## Computed values of minimum direct gap, mean nearest-neighbour distance and effective electron mass for crystals that contain calcium

Every value in the table below is a calculated one: VASP was used with PBE to obtain the minimum direct gap, mean nearest-neighbour distance and effective electron mass of 8 crystals that contain calcium.

| crystal | minimum direct gap (eV) | mean nearest-neighbour distance (Å) | electron mass (mₑ) |
|---|---|---|---|
| Ca3Ti2SnO9 (Amm2) | 3.053 | 1.989 | 1.413 |
| CaZrO3 (Cm) | 3.157 | 2.101 | 1.187 |
| CaTiSnPbO6 (F-43m) | 2.984 | 2.143 | 0.850 |
| CaLaScO4 (I4mm) | 3.489 | 2.117 | 0.796 |
| CaBe6CdS8 (P-42m) | 3.015 | 2.223 | 0.577 |
| BaCaLuAsO6 (P4_2/mmc) | 3.094 | 2.093 | 0.381 |
| BaCaYBiO6 (F-43m) | 2.071 | 2.298 | 0.380 |
| CaZn2P2 (P-3m1) | 0.988 | 2.542 | 0.326 |

If you sort the table by mean nearest-neighbour distance, you will find that a larger mean nearest-neighbour distance generally means a smaller effective electron mass. Not every pair follows this pattern. Compare CaTiSnPbO6 and BaCaLuAsO6: CaTiSnPbO6 has the larger mean nearest-neighbour distance, 2.143 Å to 2.093 Å, and still its effective electron mass, 0.850 mₑ, is larger than the 0.381 mₑ of BaCaLuAsO6.

Although the mean nearest-neighbour distance is almost equal for CaZrO3 (2.101 Å) and BaCaLuAsO6 (2.093 Å), their effective electron mass differs clearly, 1.187 mₑ against 0.381 mₑ. CaZn2P2 stands out with the largest mean nearest-neighbour distance in the table (2.542 Å), while the smallest mean nearest-neighbour distance belongs to Ca3Ti2SnO9 (1.989 Å).